**The maximum shift of a host atom and outward shift of the neighbours of point defects in crystals that contain antimony**

We calculated the maximum shift of a host atom and outward shift of the neighbours of 16 point defects in crystals that contain antimony. The calculations used PET-OMat-S and were run in UPET.

| crystal | crystal structure | defect | max. shift of a host atom (Å) | mean outward shift of neighbours (Å) |
|---|---|---|---|---|
| Al4SbAs3 | P-42m | Al vacancy, +1.5% biaxial strain in the (001) plane, cell of 63 atoms | 0.70 | −0.3 |
| In3Sb2As | Imm2 | Sb vacancy (site 2 of 2), −0.75% biaxial strain in the (100) plane, cell of 29 atoms | 0.74 | −0.2 |
| B4SbP3 | P-43m | P vacancy, cell of 31 atoms | 0.49 | −0.2 |
| Ga3SbAs2 | P3m1 | As vacancy (site 1 of 4), cell of 47 atoms | 0.42 | −0.2 |
| RuSb2 | Pnnm | Ru-on-Sb antisite, cell of 24 atoms | 0.26 | −0.2 |
| BiSb3Te4Se2 | – | Se vacancy (next to 2 Bi and 4 Sb), sheet, cell of 19 atoms | 0.40 | −0.1 |
| In4Sb2AsP | Pm | As-on-Sb antisite (site 2 of 2), cell of 32 atoms | 0.15 | −0.1 |
| Al4GaInSb6 | P3m1 | Al-on-Sb antisite (site 4 of 6), cell of 36 atoms | 0.14 | −0.1 |
| TaRuSb | half-Heusler | Ru-on-Sb antisite, cell of 24 atoms | 0.09 | −0.1 |
| Ti3Sb | Pm-3n | Ti-on-Sb antisite, cell of 32 atoms | 0.10 | −0.1 |
| NiSb2 | Pnnm | Ni vacancy, cell of 23 atoms | 0.09 | −0.1 |
| In4SbAs3 | P-43m | As-on-In antisite, cell of 32 atoms | 0.12 | 0.0 |
| NiCuSb2 | P-3m1 | Cu-on-Ni antisite, cell of 36 atoms | 0.07 | 0.0 |
| Li3SbTe4 | P-43m | Te-on-Sb antisite, cell of 32 atoms | 0.06 | 0.1 |
| K2NbSbO6 | Pmm2 | Sb vacancy, cell of 39 atoms | 0.15 | 0.1 |
| Na4Mg4Sb3P | Cm | Sb-on-P antisite, cell of 48 atoms | 0.23 | 0.2 |

The maximum shift of a host atom ranges from 0.06 Å for the Te-on-Sb antisite in Li3SbTe4 to 0.74 Å for the Sb vacancy in In3Sb2As. As a tendency, the maximum shift of a host atom is smaller in crystals whose outward shift of the neighbours is larger. The Sb-on-P antisite in Na4Mg4Sb3P and the Ru-on-Sb antisite in TaRuSb go against this. The Sb-on-P antisite in Na4Mg4Sb3P has a larger outward shift of the neighbours (0.2 Å against −0.1 Å), yet its maximum shift of a host atom is larger (0.23 Å against 0.09 Å). The Sb vacancy in K2NbSbO6 and the Ni vacancy in NiSb2 form one more exception. The outward shift of the neighbours is larger for the Sb vacancy in K2NbSbO6 (0.1 Å) than for the Ni vacancy in NiSb2 (−0.1 Å). The maximum shift of a host atom, however, is larger for the Sb vacancy in K2NbSbO6. It is 0.15 Å, compared with 0.09 Å for the Ni vacancy in NiSb2. The mean maximum shift of a host atom is 0.43 Å for the 5 crystals that contain arsenic, and 0.19 Å for the others.